Crystals of two elements: maximum zone-centre phonon frequency without LO shift, formation energy and Fermi velocity

We report here the maximum zone-centre phonon frequency without LO shift, formation energy and Fermi velocity of 9 crystals of two elements, each calculated with rev-vdW-DF2 in VASP 6.6.1.

```
crystal             max. phonon at Γ, no LO shift (cm⁻¹)  formation energy (eV/atom)  mean Fermi velocity (×10⁵ m/s)
CuO2 (R-3m)                                       474.64                      -0.210                            2.20
AuO2 (R-3m)                                       454.58                       0.105                            2.24
TaS2 (R3m)                                        392.47                      -1.198                            2.61
Al3Mo (I4/mmm)                                    370.33                      -0.253                            3.05
CuCl2 (C2/m)                                      288.78                      -0.637                            1.69
TaSe2 (CdI2 type)                                 261.93                      -0.792                            5.30
NiPd3 (Cu3Au type)                                233.83                       0.033                            2.56
Nb3Cu (Cmmm)                                      225.86                       0.032                            4.18
CoTe2 (CdI2 type)                                 216.32                      -0.223                            5.78
```

The maximum zone-centre phonon frequency without LO shift ranges from 216.32 cm⁻¹ for CoTe2 to 474.64 cm⁻¹ for CuO2. With few exceptions, the Fermi velocity is lower where the maximum zone-centre phonon frequency without LO shift is higher. One departure from this trend involves AuO2 and CuCl2: although the maximum zone-centre phonon frequency without LO shift of AuO2 is higher (454.58 cm⁻¹ versus 288.78 cm⁻¹), its Fermi velocity, 2.24 ×10⁵ m/s, is higher than that of CuCl2, 1.69 ×10⁵ m/s. Nor does the tendency hold for Al3Mo and NiPd3. Here the maximum zone-centre phonon frequency without LO shift of Al3Mo, 370.33 cm⁻¹, is higher than the 233.83 cm⁻¹ of NiPd3, but the corresponding Fermi velocity values are 3.05 ×10⁵ m/s and 2.56 ×10⁵ m/s, so the Fermi velocity of Al3Mo is higher.